### Calculated formation energy, band gap and volume per atom for crystals of 5 elements

What follows is a table of 12 crystals of 5 elements. The formation energy, band gap and volume per atom in it were calculated at the r2SCAN level with the unnamed plane-wave code. The mean atomic mass isn't a calculated result. It follows directly from the chemical formula.

```
crystal          structure  formation energy (eV/atom)  band gap (eV)  mean atomic mass (u)  volume per atom (Å³)
Hf2Ti2NbC2N3          Imm2                       -1.50            0.0                 61.17                  10.9
ZrHf2TiC2N2         P4/mmm                       -1.54            0.0                 68.51                  11.7
TiZnCu2Se2S2          Ama2                       -0.74            0.0                 57.80                  20.3
BaCaTiRuO6            Pmmm                       -2.68            0.0                 42.23                  12.1
In4Ni3Cu2Ag2Pd5         Cm                       -0.21            0.0                 94.39                  15.2
Ta2V2Si4AsP3          I4mm                       -0.55            0.0                 62.00                  14.4
Nb2PtIrW2Mo2            P1                       -0.19            0.0                141.59                  16.0
Mg2Zn2SiGeS8          C2/m                       -0.82            0.3                 38.33                  19.2
Ti3Cu2P6TeO24           R3                       -2.32            0.7                 26.89                  12.7
Zn2CdSn3Se3S3         P31m                       -0.49            0.8                 77.70                  29.1
BaSrTiPbO6            Pmm2                       -2.64            1.7                 57.60                  14.1
BaTa2Al2Pb3O12        I4mm                       -2.64            2.0                 68.34                  12.4
```

Of all the entries, Hf2Ti2NbC2N3 has the smallest volume per atom (10.9 Å³), while Zn2CdSn3Se3S3 has the largest (29.1 Å³). Formation energy and volume per atom broadly move in the same direction in this set: a higher formation energy tends to come with a larger volume per atom. For Hf2Ti2NbC2N3 and BaSrTiPbO6, the formation energy is -1.50 eV/atom and -2.64 eV/atom, and the volume per atom is 10.9 Å³ and 14.1 Å³. Here the crystal with the higher formation energy has the smaller volume per atom, against the tendency. Averaged over the 3 crystals that contain sulfur, the volume per atom comes to 22.9 Å³, compared with 13.3 Å³ for the remaining ones.